## Data set: films that contain zinc and their electron affinity and band gap

The table lists 13 films that contain zinc together with their electron affinity and band gap. All values were calculated with LDA in CP2K 2026.2. Before these calculations, all structures had been relaxed with PBEsol.

```
crystal,crystal structure,film,electron affinity (eV),band gap (eV)
Zn4CdSe5(11-20),R3m,8.1 Å,4.1,1.682
MgZn3O4(010),Cm,8.1 Å,4.6,1.642
Zn2Hg3Te4Se(11-20),R3m,8.8 Å,4.1,1.087
ZnGeN2(11-20),R3m,4.8 Å,5.4,0.492
MgZnO2(11-20),P3m1,9.8 Å,4.1,1.965
Mg4ZnO5(010),Immm,8.4 Å,2.5,2.704
ZnHg4Te4Se(11-20),R3m,6.7 Å,4.2,0.943
ZnCd3Se4(11-20),P3m1,4.2 Å,3.8,2.296
ZnS(110),zinc blende,13.3 Å,3.8,2.206
MgZn2O3(110),–,"9 Å, Mg at the surface",3.8,0.680
Zn3Cd2Se2S3(11-20),R3m,4.0 Å,3.6,2.468
Zn3CdO4(11-20),P3m1,8.2 Å,5.3,0.932
Zn2HgTe3(11-20),P3m1,8.8 Å,3.9,1.373
```

For ZnGeN2(11-20) the electron affinity is 5.4 eV, the largest value in the table. For Mg4ZnO5(010) it is 2.5 eV, the smallest value. There is a general trend between the electron affinity and the band gap. It is not strict, but a larger electron affinity mostly means a smaller band gap. An exception to the trend: MgZn3O4(010) has a larger electron affinity than MgZn2O3(110) (4.6 eV against 3.8 eV), but a larger band gap (1.642 eV against 0.680 eV).